The following table collects the calculated density of states near the Fermi level, outward shift of the neighbours and maximum shift of a host atom of 8 point defects in crystals that contain copper. The calculations were carried out in VASP 6.6.1 at the PBE level.

```
crystal,crystal structure,defect,DOS within 0.4 eV of the Fermi level (states/eV per atom),mean outward shift of neighbours (Å),max. shift of a host atom (Å)
Hf2CuSb3,P-4m2,"Hf vacancy, cell of 23 atoms",0.55,-0.018,0.2
Al2Cu,CdI2 type,"Cu-on-Al antisite, cell of 27 atoms",0.30,-0.031,0.0
Ba2CuTeO2,P4/mmm,"Ba vacancy, cell of 23 atoms",0.46,0.151,0.3
AlCu,P-1,"Al vacancy (next to 6 Al and 6 Cu), cell of 29 atoms",0.24,-0.057,0.2
Al3InCu2,Fmm2,"Cu-on-Al antisite (15-fold site), cell of 36 atoms",0.35,-0.017,0.3
Al4CuRh,I422,"Al-on-Cu antisite, cell of 24 atoms",0.43,0.073,0.1
Al8Cu3Rh,C2,"Cu vacancy (next to 8 Al and 2 Cu), cell of 35 atoms",0.38,-0.052,0.1
Al3CuAg2,P3m1,"Cu vacancy, cell of 23 atoms",0.32,-0.030,0.1
```

The density of states near the Fermi level ranges from 0.24 states/eV per atom for the Al vacancy in AlCu to 0.55 states/eV per atom for the Hf vacancy in Hf2CuSb3. Crystals with a higher density of states near the Fermi level tend to have a larger outward shift of the neighbours as well. A counterexample is provided by the Hf vacancy in Hf2CuSb3 and the Al-on-Cu antisite in Al4CuRh. The density of states near the Fermi level is 0.55 states/eV per atom for the Hf vacancy in Hf2CuSb3 and 0.43 states/eV per atom for the Al-on-Cu antisite in Al4CuRh, so that of the Hf vacancy in Hf2CuSb3 is higher. The outward shift of the neighbours is -0.018 Å for the Hf vacancy in Hf2CuSb3 and 0.073 Å for the Al-on-Cu antisite in Al4CuRh, so that of the Hf vacancy in Hf2CuSb3 is smaller.